With GPAW 26.7.0, the defect formation energy and maximum gap near the Fermi level were computed at the PBE level for 16 point defects in crystals that contain tellurium, which are collected in the following table.

```
crystal       crystal structure                                                     defect  defect formation energy (eV)  max. gap near the Fermi level (eV)
Pd2TeSe3                   P2_1                 Se vacancy (site 2 of 3), cell of 23 atoms                           1.6                                0.31
Pb4TeSeS2                   R3m                        Se-on-Te antisite, cell of 32 atoms                          −0.3                                0.37
MgCu2SnTe4                  I-4                        Mg-on-Sn antisite, cell of 32 atoms                          −0.6                                0.38
Mg2Zn2HgTe5                 R3m                          Mg interstitial, cell of 31 atoms                           0.6                                0.42
Ge2SnTe3                     Cm                 Ge vacancy (site 2 of 2), cell of 23 atoms                           0.5                                0.58
Sb2As2Te3Se3                  –  As-on-Se antisite (next to 1 Sb), sheet, cell of 30 atoms                           1.1                                0.66
Zn2TeS                      R3m                           S interstitial, cell of 29 atoms                           1.0                                0.74
BiSbTe2Se                     –                 Bi-on-Sb antisite, sheet, cell of 20 atoms                          −0.3                                0.76
Zn2CdTe3                     Cm          Zn-on-Cd antisite (site 1 of 2), cell of 36 atoms                           0.0                                0.79
Cd2TeSe                    P3m1                               Se vacancy, cell of 35 atoms                           2.6                                0.81
KScTeS                      R3m                                K vacancy, cell of 27 atoms                           1.8                                0.81
Cd8Te6SeS                  Pmm2                 Te vacancy (site 3 of 3), cell of 31 atoms                           2.3                                0.97
GaInTe2                       –          In vacancy (site 2 of 2), sheet, cell of 35 atoms                           2.4                                1.01
ZnCdTe2                     R3m       Te vacancy (next to 3 Cd and 1 Zn), cell of 27 atoms                           2.1                                1.18
ZnTe                   wurtzite                               Te vacancy, cell of 35 atoms                           2.0                                1.25
MgTe                   wurtzite                          Te interstitial, cell of 37 atoms                           3.2                                1.68
```

Of all entries, the Te interstitial in MgTe has the largest maximum gap near the Fermi level, at 1.68 eV, and the Se vacancy in Pd2TeSe3 the smallest, at 0.31 eV. In general, a larger maximum gap near the Fermi level goes with a higher defect formation energy in this table, although the relation does not hold for every pair. Against this tendency, the defect formation energy of the Bi-on-Sb antisite in BiSbTe2Se (−0.3 eV) is lower than that of the Se vacancy in Pd2TeSe3 (1.6 eV), even though the maximum gap near the Fermi level of the Bi-on-Sb antisite in BiSbTe2Se (0.76 eV) is larger than that of the Se vacancy in Pd2TeSe3 (0.31 eV). Defects are modelled as neutral. The atoms added or removed are exchanged with the pure elements in the energies given.